Let's start with the table. It holds the minimum direct gap, ionisation energy, effective hole mass and electron affinity of 6 sheets that contain hafnium, all computed with LDA in GPAW 26.7.0. The geometry of each crystal comes from an earlier relaxation with PBE+D3(BJ).

| crystal | form | minimum direct gap (eV) | ionisation energy (eV) | hole mass (mₑ) | electron affinity (eV) |
|---|---|---|---|---|---|
| Zr2Hf2Se3S5 | 2 layers | 0.42 | 6.020 | 0.17 | 5.7 |
| HfS3 | 2 layers | 0.95 | 6.039 | 0.46 | 5.2 |
| ZrHf2TiS8 | single layer | 0.48 | 6.336 | 0.19 | 5.9 |
| HfS2 | 3 layers | 1.76 | 6.458 | 0.24 | 5.5 |
| ZrHfS4 | 2 layers | 0.83 | 6.508 | 0.23 | 5.7 |
| HfSn2S6 | 2 layers | 1.14 | 6.693 | 0.37 | 6.0 |

The effective hole mass spans from 0.17 mₑ for Zr2Hf2Se3S5 up to 0.46 mₑ for HfS3. In general, a larger effective hole mass comes with a larger minimum direct gap in this table, with some exceptions. One pair that breaks the pattern is HfS3 and HfS2. The effective hole mass of HfS3 is 0.46 mₑ and that of HfS2 is 0.24 mₑ, yet the minimum direct gap of HfS3, 0.95 eV, is smaller than the 1.76 eV of HfS2.